# Table of band gap and effective hole mass for crystals of four elements

The table lists 7 crystals of four elements together with their band gap and effective hole mass, calculated with LAK in VASP 6.6.1. Structural relaxation preceded the calculations and was carried out with PBEsol. The column of mean atomic masses does not derive from the calculations. It follows from the composition given by the formula.

```
crystal     structure  band gap (eV)  mean atomic mass (u)  hole mass (mₑ)
AlIn6As2P5        R3m            1.4                    73            0.26
AlB3P2N2          R3m            1.4                    19            0.38
Ti2SnPb3O9       P4mm            2.2                    65            0.63
Al5InAs2P4         Cm            2.4                    44            0.43
SrTi2PbO6        P4mm            2.5                    49            1.53
CaLi4Se2I2     P4/mmm            2.9                    53            0.71
Sc2SnPbO6         R-3            3.9                    51            5.71
```

Of all crystals listed, Sc2SnPbO6 has the largest effective hole mass (5.71 mₑ) and AlIn6As2P5 the smallest (0.26 mₑ). Crystals with a larger effective hole mass tend to have a larger band gap as well. Of Ti2SnPb3O9 and Al5InAs2P4, it is Ti2SnPb3O9 that has the larger effective hole mass (0.63 mₑ, against 0.43 mₑ for Al5InAs2P4). Its band gap, however, is smaller: 2.2 eV against 2.4 eV. The mean effective hole mass is 2.62 mₑ over the 3 crystals that contain lead and 0.45 mₑ over the remaining ones.